Outward shift of the neighbours, maximum gap near the Fermi level, defect formation energy and maximum shift of a host atom across point defects in crystals that contain zinc

This page lists the outward shift of the neighbours, maximum gap near the Fermi level, defect formation energy and maximum shift of a host atom of 6 point defects in crystals that contain zinc. I calculated all values with r2SCAN+D3(BJ)-ATM in the unnamed plane-wave code.

| crystal | crystal structure | defect | mean outward shift of neighbours (Å) | max. gap near the Fermi level (eV) | defect formation energy (eV) | max. shift of a host atom (Å) |
|---|---|---|---|---|---|---|
| ZnS | P6_3mc | S vacancy (site 2 of 2), cell of 31 atoms | -0.18 | 1.914 | 2.247 | 0.64 |
| Zn2CdO3 | P6_3mc | O vacancy (next to 3 Cd and 1 Zn), cell of 47 atoms | -0.21 | 0.564 | 2.303 | 0.29 |
| Zn2Cd3Te3S2 | R3m | S vacancy (next to 3 Cd and 1 Zn), cell of 29 atoms | -0.24 | 0.748 | 3.472 | 0.72 |
| Mg2ZnCdO4 | Pmm2 | O vacancy (site 2 of 4), cell of 31 atoms | -0.02 | 2.434 | 5.600 | 0.35 |
| Mg5Zn2O7 | C2/m | O vacancy (next to 3 Mg and 3 Zn), cell of 55 atoms | -0.06 | 2.909 | 5.801 | 0.40 |
| Zn3TeO6 | R3 | Zn vacancy (site 3 of 3), cell of 39 atoms | 0.14 | 2.031 | 6.182 | 0.15 |

The largest outward shift of the neighbours in the table belongs to the Zn vacancy in Zn3TeO6 (0.14 Å), the smallest to the S vacancy in Zn2Cd3Te3S2 (-0.24 Å). Sorting by defect formation energy puts the crystals roughly, but not exactly, in order of rising outward shift of the neighbours. The S vacancy in Zn2Cd3Te3S2 does not fit the trend. Compared with the S vacancy in ZnS, its defect formation energy is higher (3.472 eV against 2.247 eV), while its outward shift of the neighbours is smaller (-0.24 Å against -0.18 Å). Averaged over the 3 crystals that contain cadmium, the outward shift of the neighbours is -0.16 Å, against -0.03 Å for the rest.